Values of distance to the site's neighbours and substitution energy were calculated for 11 lead-doped crystals using MACE-MPA-0 in MACE and are tabulated here.

```
crystal    crystal structure                                                                defect  mean distance to neighbours (Å)  substitution energy (eV)
NaSn2                   C2/m                                            Pb-doped, cell of 24 atoms                             3.05                       0.3
Ag                       fcc                                            Pb-doped, cell of 27 atoms                             3.01                       0.4
InAgS2                 I-42d                                            Pb-doped, cell of 32 atoms                             2.85                       0.2
CoCu2SnS4              I-42m                                            Pb-doped, cell of 32 atoms                             2.75                       0.9
KY2CuS4                 Cmcm                                            Pb-doped, cell of 32 atoms                             2.72                       3.0
InN              zinc blende                                            Pb-doped, cell of 32 atoms                             2.30                       1.5
Al3GaO6                   Cm                                            Pb-doped, cell of 30 atoms                             2.25                       6.5
ScGa2InO6                 R3                                            Pb-doped, cell of 40 atoms                             2.24                       2.2
MgO2                    Pa-3                                            Pb-doped, cell of 48 atoms                             2.24                       3.5
In2Si2O7               Fd-3m                                            Pb-doped, cell of 44 atoms                             2.24                       2.5
AlN                 wurtzite  Pb-doped, −1.5% biaxial strain in the (0001) plane, cell of 36 atoms                             2.19                       6.3
```

The largest and smallest values of distance to the site's neighbours are found for Pb-doped NaSn2 (3.05 Å) and Pb-doped AlN (2.19 Å) respectively. In general, a larger distance to the site's neighbours goes with a lower substitution energy in this table. Pb-doped KY2CuS4 is an exception to this: its distance to the site's neighbours is larger than that of Pb-doped ScGa2InO6 (2.72 Å against 2.24 Å), yet its substitution energy is higher (3.0 eV against 2.2 eV). Pb-doped Al3GaO6 and Pb-doped MgO2 also run against the tendency. The distance to the site's neighbours of Pb-doped Al3GaO6 is larger, at 2.25 Å compared with 2.24 Å, but its substitution energy, 6.5 eV, is higher than that of Pb-doped MgO2 (3.5 eV). The distance to the site's neighbours is almost equal for Pb-doped Al3GaO6 and Pb-doped ScGa2InO6, at 2.25 Å and 2.24 Å. Their substitution energy differs clearly, with 6.5 eV against 2.2 eV. Averaged over the 4 crystals that contain oxygen, the distance to the site's neighbours is 2.24 Å. For the rest of the table the mean is 2.70 Å.

The energies refer to neutral defects and to exchange of atoms with the pure elements.